Calculations with PBEsol in the unnamed plane-wave code were carried out for 7 crystals of the CsCl type that contain palladium. The table gives the resulting elastic constant C12 and elastic constant C11.

```json
[
  {"crystal": "MnPd", "C12 (GPa)": 162.8, "C11 (GPa)": 134.6},
  {"crystal": "InPd", "C12 (GPa)": 127.0, "C11 (GPa)": 157.2},
  {"crystal": "CuPd", "C12 (GPa)": 173.1, "C11 (GPa)": 208.8},
  {"crystal": "AuPd", "C12 (GPa)": 181.2, "C11 (GPa)": 192.5},
  {"crystal": "BePd", "C12 (GPa)": 157.6, "C11 (GPa)": 262.3},
  {"crystal": "CaPd", "C12 (GPa)": 54.8, "C11 (GPa)": 79.1},
  {"crystal": "FePd", "C12 (GPa)": 211.9, "C11 (GPa)": 126.4}
]
```

The elastic constant C12 ranges from 54.8 GPa for CaPd to 211.9 GPa for FePd. No clear relation between the elastic constant C11 and the elastic constant C12 can be seen in this table.